The table lists the work function and density of states near the Fermi level of 11 films that contain germanium, calculated with LDA in CP2K 2026.2. All structures used here had first been relaxed with PBEsol.

| crystal | crystal structure | film | work function (eV) | DOS within 0.2 eV of the Fermi level (states/eV per atom) |
|---|---|---|---|---|
| LaTiGe2(001) | Cmcm | 4.1 Å | 3.4 | 1.42 |
| YTiGe(100) | P4/nmm | 6.0 Å | 3.7 | 1.46 |
| LaNi2SiGe(110) | I4mm | 8.2 Å | 4.0 | 0.67 |
| TiGe2(100) | Fddd | 6.2 Å | 4.1 | 0.86 |
| MoSiGe(110) | I4mm | 11.5 Å | 4.6 | 0.53 |
| Si3Ge4C(010) | Cm | 7.5 Å | 4.6 | 0.13 |
| CoNiSiGe(010) | P2_1/m | 8.1 Å | 4.6 | 0.58 |
| NiGe(100) | Pnma | 10.7 Å | 4.7 | 0.44 |
| Si5Ge4C(11-20) | R3m | 5.6 Å | 4.7 | 0.32 |
| Si4GeC(11-20) | P3m1 | 7.2 Å | 4.8 | 0.24 |
| Ni4SiGe(100) | Pmn2_1 | 7.5 Å | 5.0 | 0.67 |

The density of states near the Fermi level and the work function tend to move in opposite directions: a higher density of states near the Fermi level usually goes with a smaller work function. Compared with Si3Ge4C(010), Ni4SiGe(100) has a higher density of states near the Fermi level (0.67 states/eV per atom against 0.13 states/eV per atom) but a larger work function (5.0 eV against 4.6 eV), which runs against the trend. The largest work function belongs to Ni4SiGe(100), at 5.0 eV, while LaTiGe2(001) has the smallest, at 3.4 eV.